This table covers 12 crystals of space group P6/mmm. Its columns give the density of states near the Fermi level and Fermi velocity, computed with AM05 using VASP. The mean atomic mass is the exception among the columns. It follows from the formula alone.

| crystal | mean atomic mass (u) | DOS within 0.2 eV of the Fermi level (states/eV per atom) | mean Fermi velocity (×10⁵ m/s) |
|---|---|---|---|
| LaAg2 | 118.22 | 0.903 | 4.11 |
| YGa2 | 76.12 | 0.420 | 6.35 |
| LaGa2 | 92.79 | 0.563 | 4.51 |
| Hg | 200.59 | 0.181 | 11.75 |
| AlP2 | 29.64 | 0.396 | 12.83 |
| Ti | 47.87 | 0.964 | 2.35 |
| LaAu2 | 177.62 | 0.807 | 4.62 |
| VB2 | 24.19 | 0.389 | 5.03 |
| CrB2 | 24.54 | 0.785 | 2.95 |
| Hf | 178.49 | 0.810 | 3.67 |
| W | 183.84 | 1.278 | 3.77 |
| Zr | 91.22 | 0.960 | 3.37 |

Now compare the density of states near the Fermi level with the Fermi velocity. Crystals whose density of states near the Fermi level is higher mostly have a lower Fermi velocity. This is a tendency, not a strict rule. Compare LaAg2 with CrB2. The density of states near the Fermi level is 0.903 states/eV per atom for LaAg2 and 0.785 states/eV per atom for CrB2. The Fermi velocity is 4.11 ×10⁵ m/s for LaAg2 and 2.95 ×10⁵ m/s for CrB2. So here the trend breaks, since the Fermi velocity of LaAg2 is higher.

Take AlP2 and VB2. The density of states near the Fermi level barely differs, 0.396 states/eV per atom versus 0.389 states/eV per atom. The Fermi velocity does differ, 12.83 ×10⁵ m/s versus 5.03 ×10⁵ m/s. W has the highest density of states near the Fermi level here, 1.278 states/eV per atom. Hg has the lowest, 0.181 states/eV per atom.